The following table contains calculated mean nearest-neighbour distance, minimum direct gap and density for 9 crystals that contain zirconium. The calculations used vdW-DF as implemented in SIESTA 5.4.2. Values of the mean atomic mass were not calculated but follow from the composition stated in the formula.

\begin{tabular}{lrrrrr}
\hline
crystal & structure & mean nearest-neighbour distance (Å) & mean atomic mass (u) & minimum direct gap (eV) & density (g/cm³) \\
\hline
Ca2ZrO4 & I4/mmm & 2.1185 & 33.6 & 3.4 & 3.723 \\
Zr2HfTiSe8 & Amm2 & 2.6106 & 86.7 & 0.7 & 4.967 \\
ZrTiO4 & Cmmm & 2.0227 & 33.8 & 2.1 & 4.619 \\
Ca2ZrTiO6 & Fm-3m & 2.1543 & 31.5 & 2.4 & 3.960 \\
Ba2ZrO4 & I4/mmm & 2.3014 & 61.4 & 3.2 & 5.694 \\
Mg2ZrTiO6 & Fm-3m & 2.1313 & 28.4 & 1.2 & 3.676 \\
ZrPb2O4 & I4/mmm & 2.2140 & 81.4 & 2.0 & 8.126 \\
ZrO2 & P4\_2/nmc & 2.0924 & 41.1 & 4.0 & 5.694 \\
ZrHfTi2O8 & C222 & 2.0166 & 41.1 & 2.1 & 5.095 \\
\hline
\end{tabular}

In general, the mean atomic mass is higher where the density is higher. Although ZrO2 has a higher density than Zr2HfTiSe8 (5.694 g/cm³ and 4.967 g/cm³), its mean atomic mass of 41.1 u is lower than the 86.7 u of Zr2HfTiSe8. For Zr2HfTiSe8, the heavier atoms are more than offset by a larger volume per atom, 29.0 Å³ compared with 12.0 Å³ for ZrO2, and Zr2HfTiSe8 is consequently less dense than ZrO2.